The table lists volume per atom, lattice parameter c and band gap for 6 crystals of space group I-42d that contain oxygen, calculated with LDA in SIESTA.

```
crystal  volume per atom (Å³)  c (Å)  band gap (eV)
CO2                       7.4   5.92            7.5
MgZnO2                   11.6   9.16            2.2
NaBO2                     8.2   6.29            6.5
LiBO2                     6.9   6.42            7.1
AgBO2                     8.9   6.71            1.3
Al2CO                    11.0   9.16            1.8
```

A larger volume per atom mostly goes with a larger lattice parameter c. This does not hold for CO2 and LiBO2. Although CO2 has the larger volume per atom (7.4 Å³ against 6.9 Å³), its lattice parameter c of 5.92 Å is smaller than the 6.42 Å of LiBO2. As is usual for LDA, the band gaps here are likely smaller than measured values.